# Computed volume per atom and density, crystals of space group P6_3/mmc

This table holds volume per atom and density of 9 crystals of space group P6_3/mmc, each computed with PBEsol using Quantum ESPRESSO 7.5.

| crystal | volume per atom (Å³) | density (g/cm³) |
|---|---|---|
| LiH | 9.164 | 0.72 |
| YNbN2 | 11.900 | 7.32 |
| Ta3RuC2 | 12.711 | 14.54 |
| Al5Co2 | 13.457 | 4.46 |
| YOs2 | 17.514 | 14.83 |
| K2AgAs | 28.036 | 3.86 |
| SnO2 | 28.823 | 2.89 |
| SrMg2 | 30.353 | 2.48 |
| CsCaBr3 | 36.243 | 3.78 |

Knowing the density of a crystal here says little about its volume per atom. Mean atomic mass in u, divided by volume per atom in Å³, then times 1.6605: that is the density in g/cm³.